## Mean nearest-neighbour distance and transverse speed of sound of crystals of three elements

The table below lists the mean nearest-neighbour distance and transverse speed of sound of 9 crystals of three elements, all calculated with SevenNet-l3i5+D3(BJ) in SevenNet 0.13.0.

```json
[
  {"crystal": "Na3SbTe4 (I-43m)", "mean nearest-neighbour distance (Å)": 2.94, "transverse speed of sound (km/s)": 0.50},
  {"crystal": "In3As2P (C2)", "mean nearest-neighbour distance (Å)": 2.59, "transverse speed of sound (km/s)": 2.18},
  {"crystal": "Ga3In4As7 (R3m)", "mean nearest-neighbour distance (Å)": 2.54, "transverse speed of sound (km/s)": 2.13},
  {"crystal": "La3YO6 (Pm)", "mean nearest-neighbour distance (Å)": 2.35, "transverse speed of sound (km/s)": 2.03},
  {"crystal": "TaNbN2 (Imm2)", "mean nearest-neighbour distance (Å)": 2.21, "transverse speed of sound (km/s)": 3.71},
  {"crystal": "ScInO3 (R3c)", "mean nearest-neighbour distance (Å)": 2.08, "transverse speed of sound (km/s)": 3.43},
  {"crystal": "GaIn3N4 (P-43m)", "mean nearest-neighbour distance (Å)": 2.05, "transverse speed of sound (km/s)": 2.89},
  {"crystal": "AlInO3 (R32)", "mean nearest-neighbour distance (Å)": 1.98, "transverse speed of sound (km/s)": 3.85},
  {"crystal": "GePbO4 (Cmmm)", "mean nearest-neighbour distance (Å)": 1.96, "transverse speed of sound (km/s)": 2.91}
]
```

As a rule, though with exceptions, the mean nearest-neighbour distance is smaller where the transverse speed of sound is higher. Compare In3As2P and La3YO6: In3As2P has a transverse speed of sound of 2.18 km/s and La3YO6 one of 2.03 km/s, so In3As2P has the higher transverse speed of sound. Its mean nearest-neighbour distance is larger, though: 2.59 Å for In3As2P, 2.35 Å for La3YO6. TaNbN2 and GaIn3N4 are another exception: TaNbN2 has the higher transverse speed of sound (3.71 km/s against 2.89 km/s), yet its mean nearest-neighbour distance is larger (2.21 Å against 2.05 Å). The largest mean nearest-neighbour distance belongs to Na3SbTe4 (2.94 Å), the smallest to GePbO4 (1.96 Å).